### Density of states near the Fermi level, basal-plane product of resistivity and mean free path and basal-plane Drude plasma energy of crystals that contain indium

The workflow computed density of states near the Fermi level, basal-plane product of resistivity and mean free path and basal-plane Drude plasma energy for 8 crystals that contain indium. It used r2SCAN as the method and the unnamed code as the program. The results are collected in the following table. The calculations start from structures that had already been relaxed with PBEsol. The chemical formula alone gives the mean atomic mass. It is listed for reference, not as a calculated result.

| crystal | structure | DOS within 0.2 eV of the Fermi level (states/eV per atom) | basal-plane product of resistivity and mean free path (×10⁻¹⁶ Ω m²) | mean atomic mass (u) | basal-plane Drude plasma energy (eV) |
|---|---|---|---|---|---|
| Li3In2 | R-3m | 0.2 | 14.9 | 50 | 5.934 |
| Zn3In2 | R-3m | 0.3 | 9.8 | 85 | 8.447 |
| ZnInSb | P4/nmm | 0.3 | 11.8 | 101 | 6.489 |
| InAuPd2Sn2 | P-3m1 | 0.4 | 9.7 | 127 | 7.198 |
| In3Ag | P-6m2 | 0.4 | 8.6 | 113 | 8.901 |
| In2CuRh | P4/mmm | 0.4 | 13.2 | 99 | 5.460 |
| In5Sn | R32 | 0.5 | 7.7 | 115 | 9.673 |
| Ti2InCu | I4/mmm | 1.2 | 5.7 | 69 | 5.843 |

- The density of states near the Fermi level and the basal-plane product of resistivity and mean free path mostly move in opposite directions. Where the density of states near the Fermi level is higher, the basal-plane product of resistivity and mean free path is usually smaller.
- Compare In2CuRh with Zn3In2. The density of states near the Fermi level is 0.4 states/eV per atom for In2CuRh and 0.3 states/eV per atom for Zn3In2, so it is higher for In2CuRh. The basal-plane product of resistivity and mean free path is 13.2 ×10⁻¹⁶ Ω m² for In2CuRh and 9.8 ×10⁻¹⁶ Ω m² for Zn3In2, which is larger for In2CuRh.
- Of all crystals in the table, Ti2InCu has the highest density of states near the Fermi level, with 1.2 states/eV per atom. Li3In2 has the lowest, with 0.2 states/eV per atom.